Table of elastic constant C13, Fermi velocity and elastic constant C12 for crystals that contain iridium

This table gives elastic constant C13, Fermi velocity and elastic constant C12 for 10 crystals that contain iridium. They were computed in VASP at the PBEsol level.

\begin{tabular}{lrrr}
\hline
crystal & C13 (GPa) & mean Fermi velocity (×10⁵ m/s) & C12 (GPa) \\
\hline
CrIr (P4/mmm) & 237.75 & 4.251 & 83.3 \\
IrRu (P4/mmm) & 245.09 & 6.964 & 134.3 \\
NbAl2Ir (P4/mmm) & 143.44 & 4.763 & 162.6 \\
Cu2Ir (I4/mmm) & 193.90 & 3.785 & 173.9 \\
Al2Ir (P4/mmm) & 84.63 & 8.452 & 42.0 \\
HfIr (P4/mmm) & 195.62 & 5.158 & 161.0 \\
AlIr2W (P4/mmm) & 208.68 & 7.939 & 129.4 \\
AlCuIr (P3m1) & 119.10 & 5.586 & 132.4 \\
TaAlIr2 (P4/mmm) & 193.97 & 7.100 & 145.9 \\
CuIr3 (P-6m2) & 194.72 & 3.991 & 213.3 \\
\hline
\end{tabular}

Crystals with a higher Fermi velocity mostly have a lower elastic constant C12. The tendency does not hold for TaAlIr2 and CrIr. Although the Fermi velocity of TaAlIr2, 7.100 ×10⁵ m/s, is higher than that of CrIr, 4.251 ×10⁵ m/s, its elastic constant C12 of 145.9 GPa is higher than the 83.3 GPa of CrIr.

The Fermi velocity is highest for Al2Ir (8.452 ×10⁵ m/s) and lowest for Cu2Ir (3.785 ×10⁵ m/s). Of the crystals, 5 contain aluminium. Their mean Fermi velocity is 6.768 ×10⁵ m/s, compared with 4.830 ×10⁵ m/s for the remainder.